Computed maximum atomic spin moment and formation energy of selected crystals of four elements

This table collects calculated maximum atomic spin moment and formation energy for 17 crystals of four elements. The calculations were carried out in the unnamed code with r2SCAN.

```
crystal      structure  max. spin moment of an atom (μB)  formation energy (eV/atom)
GdY3Al4O12          Pm                               6.9                       -3.63
La2AlRuO6       P4/mmm                               0.6                       -2.92
Ba2ScRuO6        Fm-3m                               1.7                       -2.77
TiNbCr2O8         Cmmm                               2.1                       -2.71
Ti2MnFeO6           R3                               4.0                       -2.66
V2GeO4F2          Pnma                               1.5                       -2.57
Ba2AlOsO6        Fm-3m                               1.3                       -2.54
Ba2NaOsO6        Fm-3m                               0.4                       -2.21
Ba2GaFe3O8          P3                               3.8                       -2.13
Ru2SnPbO6       P4/mmm                               1.1                       -1.02
TiFeCu2Se4       I-42m                               3.3                       -0.58
VAlAsN            P3m1                               1.7                       -0.52
NaGdInHg        P4/nmm                               7.2                       -0.38
MnFe2Ni6Pt3       Pmm2                               3.8                       -0.29
Fe6SiGeB           P-6                               2.5                       -0.19
TiAl2GaSb4       P-4m2                               0.9                       -0.15
Co3NiCu8Ag4       P3m1                               2.1                        0.21
```

NaGdInHg comes out with the largest maximum atomic spin moment in the table, 7.2 μB, whilst Ba2NaOsO6 has the smallest maximum atomic spin moment, 0.4 μB. No clear trend links the maximum atomic spin moment to the formation energy in this set of results. Averaged over the 3 crystals that contain ruthenium, the maximum atomic spin moment is 1.1 μB, compared with 3.0 μB for the rest.